# Crystals that contain hafnium and their calculated mean nearest-neighbour distance, density and formation energy

What you see in the table are the mean nearest-neighbour distance, density and formation energy of 14 crystals that contain hafnium, calculated with PBE using VASP 6.6.1.

```
crystal             mean nearest-neighbour distance (Å)  density (g/cm³)  formation energy (eV/atom)
HfTi2VO8 (Pm)                                     1.846              3.6                       -2.97
HfNbO4 (P2_1/m)                                   2.065              8.3                       -2.96
HfSn3O8 (Immm)                                    2.092              7.2                       -2.11
Mg2ZrHfO6 (I4/m)                                  2.110              5.5                       -2.83
Zr2HfTi2O10 (R-3m)                                2.120              6.5                       -3.14
ZrHf2N2 (R-3m)                                    2.269             11.2                       -1.47
Cs2HfF6 (P-3m1)                                   2.277              5.0                       -3.49
Zr4HfN5 (R-3m)                                    2.281              8.5                       -1.76
HfNb2SiC2 (P3m1)                                  2.301              8.4                       -0.62
HfTiPt2S8 (C2/m)                                  2.436              5.8                       -0.80
HfS2 (Pa-3)                                       2.572              6.5                       -1.29
Hf3TiSi2Ge2 (Fmmm)                                2.706              9.2                       -0.44
Zr2HfSe6 (I4/mmm)                                 2.846              6.5                       -1.00
YZrHfTi (Cm)                                      3.037              7.2                        0.13
```

If you scan the formation energy column, the top value belongs to YZrHfTi with 0.13 eV/atom and the bottom value to Cs2HfF6 with -3.49 eV/atom. The mean nearest-neighbour distance and the formation energy mostly go up together here. Where the mean nearest-neighbour distance is larger, the formation energy is usually higher too. Not every pair fits. For Cs2HfF6 the mean nearest-neighbour distance is 2.277 Å and for HfSn3O8 it is 2.092 Å, so Cs2HfF6 is ahead there. Its formation energy, however, is lower: -3.49 eV/atom for Cs2HfF6, -2.11 eV/atom for HfSn3O8. Cs2HfF6 (2.277 Å) and Zr4HfN5 (2.281 Å) are close in mean nearest-neighbour distance. In formation energy they are clearly apart, at -3.49 eV/atom and -1.76 eV/atom.

It is worth remembering that some of these crystals exist only on paper, and calculations of this kind do not show which of them can be made.